Calculated shear modulus, minimum optical phonon frequency and Debye temperature for crystals of three elements

We calculated shear modulus, minimum optical phonon frequency and Debye temperature for 8 crystals of three elements with PET-OMat-S, using UPET, and put the results in the table below.

```
crystal,structure,shear modulus (GPa),min. optical phonon at Γ (cm⁻¹),elastic Debye temperature (K)
Hf2Ti5N7,C2/m,141.49,117.94,640.2
TiAl2Ru3,P-3m1,91.20,148.17,465.4
ZrVO4,Pc,83.51,133.89,601.5
Co2Ni2Ag,R-3m,65.53,59.09,384.3
InNiCu2,P4/mmm,45.02,115.01,310.9
SrPd2O6,P-31m,32.48,110.58,346.7
Cu4GeTe5,R-3m,23.75,-38.35,214.8
LaPd2Ge3,P6/mmm,19.44,-31.08,194.1
```

Roughly speaking, crystals with a higher shear modulus tend to have a higher Debye temperature too. It doesn't hold for TiAl2Ru3 compared with ZrVO4. Its shear modulus is higher (91.20 GPa against 83.51 GPa), yet its Debye temperature, at 465.4 K, is lower than that of ZrVO4, at 601.5 K.

The convention in the table is simple: imaginary frequencies are shown as negative values. One of those is enough to say the structure isn't stable in this arrangement.